## Results for crystals that contain tin: volume per atom and band gap

Below: volume per atom and band gap for 12 crystals that contain tin, as calculated with PBE+D3 in Quantum ESPRESSO 7.5. The column for mean atomic mass came from the chemical formula alone, not from any calculation. PBE+D3 usually underestimates band gaps compared with measurement.

| crystal | structure | mean atomic mass (u) | volume per atom (Å³) | band gap (eV) |
|---|---|---|---|---|
| Mg2Sn | antifluorite | 56 | 25.6 | 0.0 |
| ZnSnO2 | P4mm | 54 | 16.9 | 1.5 |
| SnSe2 | CdI2 type | 92 | 26.6 | 0.5 |
| SnS2 | CdI2 type | 61 | 23.3 | 1.3 |
| SnSe2 | rutile | 92 | 28.1 | 0.0 |
| MgSnO2 | P4mm | 44 | 17.3 | 1.5 |
| Sn5C3 | P-43m | 79 | 20.7 | 0.0 |
| CdSnO2 | P4mm | 66 | 17.4 | 0.6 |
| Mg2SnO4 | spinel | 33 | 11.5 | 2.0 |
| SiSnC2 | P-4m2 | 43 | 13.0 | 1.1 |
| SnO2 | rutile | 50 | 12.5 | 0.7 |
| SnS2 | rutile | 61 | 23.8 | 0.0 |

The table showed a tendency for the volume per atom to be larger in crystals whose mean atomic mass was higher. Against this tendency, the volume per atom of Sn5C3 (20.7 Å³) was smaller than that of Mg2Sn (25.6 Å³), even though Sn5C3 had the higher mean atomic mass (79 u against 56 u). The 5 crystals that contain oxygen had a mean volume per atom of 15.1 Å³. The others had a mean of 23.0 Å³. Series: SnO2 12.5 Å³, SnS2 (rutile) 23.8 Å³, SnSe2 (rutile) 28.1 Å³. Down the group, the volume per atom rose at each step.